Electron affinity and band gap for a set of films that contain selenium

Below are 9 films that contain selenium with their electron affinity and band gap. Each value was calculated in VASP 6.6.1 with TPSS. The crystal structures were relaxed with PBE before these calculations.

```
crystal,crystal structure,film,electron affinity (eV),band gap (eV)
Mg5TeSe3S(100),Imm2,4.3 Å,3.0,2.8
ZnCd2Se3(100),I-4m2,4.3 Å,3.6,2.1
Zn2TeSe(11-20),P3m1,8.4 Å,3.6,2.0
Li3PSe4(100),I-42m,14.9 Å,3.9,1.5
Cd5TeSe4(100),I-4m2,6.7 Å,4.0,1.4
HgSe(110),zinc blende,4.4 Å,4.2,1.2
Pb2TeSe(11-20),R-3m,9.0 Å,3.7,1.1
Sb4Te3Se3(010),C2/m,8.3 Å,3.9,1.1
Zr3Ti3Se4O8(001),–,"8 Å, Se at the surface",5.2,1.1
```

In most cases, the band gap is smaller where the electron affinity is larger. This is a tendency, not a rule. Cd5TeSe4(100) is an exception. Its electron affinity is larger than that of Pb2TeSe(11-20) (4.0 eV against 3.7 eV). Yet its band gap is larger: 1.4 eV against 1.1 eV.